The table lists surface energy and mean nearest-neighbour distance for 14 films that contain gallium, all calculated with PET-OMAD-S+D3(BJ) in UPET 0.3.1.

```
crystal           crystal structure    film  surface energy (J/m²)  mean nearest-neighbour distance (Å)
Ga5AsP4(11-20)                  R3m   3.9 Å                   0.95                                 2.30
Sc3Ga2N5(100)                  C2/m  18.0 Å                   3.33                                 2.08
Ga2In3AsP4(010)                Imm2   6.1 Å                   1.01                                 2.44
AlGa4Sb5(11-20)                 R3m   6.5 Å                   0.80                                 2.62
AlGa5N6(10-10)                 P31m   9.5 Å                   2.27                                 1.88
GaBPN(11-20)                    R3m   4.8 Å                   1.87                                 1.68
AlGa2P3(11-20)                 P3m1   3.9 Å                   1.03                                 2.29
AlGa2Sb3(100)                 I-4m2   4.4 Å                   0.72                                 2.61
Ga2BSbAs2(11-20)               P3m1   5.8 Å                   1.02                                 2.26
Al2GaP3(11-20)                 P3m1   3.9 Å                   1.07                                 2.29
GaAlN2(100)                  Pmn2_1   7.9 Å                   2.54                                 1.85
Ga2InN3(100)                 Cmc2_1  14.9 Å                   2.14                                 1.94
GaAs(10-10)                wurtzite   3.5 Å                   0.75                                 2.40
Sc2GaN3(001)                 I4/mmm  19.7 Å                   1.73                                 2.11
```

The surface energy ranged from 0.72 J/m² for AlGa2Sb3(100) to 3.33 J/m² for Sc3Ga2N5(100). On the whole, a higher surface energy went with a smaller mean nearest-neighbour distance in this table. Against this tendency, Sc3Ga2N5(100) had a higher surface energy than GaBPN(11-20) (3.33 J/m² and 1.87 J/m²) but a larger mean nearest-neighbour distance (2.08 Å and 1.68 Å). Crystals that contain nitrogen, 6 in all, averaged 2.31 J/m² in surface energy, against 0.92 J/m² for the remaining ones.